**Computed shear modulus and elastic constant C11 of crystals of three elements**

Listed are 10 crystals of three elements with their shear modulus and elastic constant C11, as calculated in UPET 0.3.1 with PET-OMat-S.

```json
[
  {"crystal": "Pt2WMo5", "structure": "P-4m2", "shear modulus (GPa)": 76.56, "C11 (GPa)": 412.35},
  {"crystal": "VFeSi", "structure": "half-Heusler", "shear modulus (GPa)": 69.40, "C11 (GPa)": 268.60},
  {"crystal": "CdNiSe2", "structure": "R3m", "shear modulus (GPa)": 8.28, "C11 (GPa)": 73.06},
  {"crystal": "Ta2CrN3", "structure": "P-6", "shear modulus (GPa)": 116.89, "C11 (GPa)": 391.56},
  {"crystal": "MoPbO3", "structure": "cubic perovskite", "shear modulus (GPa)": 42.21, "C11 (GPa)": 197.93},
  {"crystal": "ZnGeN2", "structure": "P3m1", "shear modulus (GPa)": 80.03, "C11 (GPa)": 254.96},
  {"crystal": "LaVN2", "structure": "P4/mmm", "shear modulus (GPa)": 71.45, "C11 (GPa)": 205.46},
  {"crystal": "LiAgPd2", "structure": "Heusler", "shear modulus (GPa)": 14.52, "C11 (GPa)": 97.98},
  {"crystal": "B2SbAs", "structure": "P-4m2", "shear modulus (GPa)": 93.11, "C11 (GPa)": 238.41},
  {"crystal": "CuAuI2", "structure": "R3m", "shear modulus (GPa)": 10.04, "C11 (GPa)": 46.81}
]
```

At the top of the range in shear modulus stood Ta2CrN3 with 116.89 GPa, and at the bottom CdNiSe2 with 8.28 GPa. A tendency showed between elastic constant C11 and shear modulus: the two mostly rose together. Pt2WMo5 and B2SbAs did not fit the tendency. Pt2WMo5 had the higher elastic constant C11, 412.35 GPa against 238.41 GPa, and still the lower shear modulus, 76.56 GPa against 93.11 GPa. A mean shear modulus of 89.46 GPa was found for the 3 crystals that contain nitrogen, and of 44.87 GPa for the others.